**Minimum direct gap and effective hole mass of crystals of four elements**

This section reports the minimum direct gap and effective hole mass of 9 crystals of four elements. The values were computed at the MS2 level using GPAW 26.7.0. The structures were not relaxed at the level used here. They were relaxed beforehand with PBEsol. The mean atomic mass is determined by the formula and does not depend on the calculations.

```
crystal            minimum direct gap (eV)  hole mass (mₑ)  mean atomic mass (u)
KNa2TlF6 (Fm-3m)                       4.0           1.931                 40.34
Li2TiWO6 (R3)                          3.9           1.762                 34.16
HfSi2SnO8 (I-4m2)                      3.4           2.278                 40.11
YScAlN3 (P3m1)                         1.8           0.440                 33.81
AlGa4InN6 (Cm)                         1.7           0.489                 42.06
AlInAsP (Pmm2)                         1.5           0.231                 61.92
ZnCdSn2O6 (R3)                         1.5           2.512                 51.12
Al3SbAsP (P3m1)                        1.3           0.288                 51.43
AlBBiAs (R3m)                          0.6           0.118                 80.42
```

The minimum direct gap ranges from 0.6 eV for AlBBiAs to 4.0 eV for KNa2TlF6. In general, the mean atomic mass falls as the minimum direct gap rises, though not in every case. The tendency does not hold for KNa2TlF6 and YScAlN3. Of the two, KNa2TlF6 has the larger minimum direct gap, at 4.0 eV compared with 1.8 eV. Its mean atomic mass, however, is higher: 40.34 u compared with 33.81 u.